Here we gather the calculated surface energy and mean nearest-neighbour distance of 8 films with (100) faces. Every value was obtained with PET-OMat-S using UPET.

```
crystal          crystal structure    film  surface energy (J/m²)  mean nearest-neighbour distance (Å)
GeSn4Te5(100)                   I4   4.9 Å                   0.22                                 2.86
Hf3Ge2(100)                 P4/mbm   7.1 Å                   2.07                                 2.70
Al2CoNi(100)                I4/mmm   6.1 Å                   1.76                                 2.45
MgZr2TiBi2(100)               Immm   4.2 Å                   0.89                                 2.97
TaAs2(100)                    C2/m  12.3 Å                   1.23                                 2.63
BaMg2Ge2(100)               I4/mmm   4.6 Å                   0.67                                 2.74
TaSiAs(100)                 P4/nmm   5.2 Å                   1.91                                 2.59
HfSi(100)                     Pnma  10.3 Å                   2.30                                 2.57
```

A general trend links the two properties, in that a higher surface energy usually comes with a smaller mean nearest-neighbour distance. A counterexample is provided by Hf3Ge2(100), whose surface energy of 2.07 J/m² is higher than the 1.76 J/m² of Al2CoNi(100), while its mean nearest-neighbour distance (2.70 Å) is nevertheless larger than the 2.45 Å of Al2CoNi(100). The mean nearest-neighbour distance ranges from 2.45 Å for Al2CoNi(100) up to 2.97 Å for MgZr2TiBi2(100), so these two crystals mark the smallest and the largest mean nearest-neighbour distance in the table.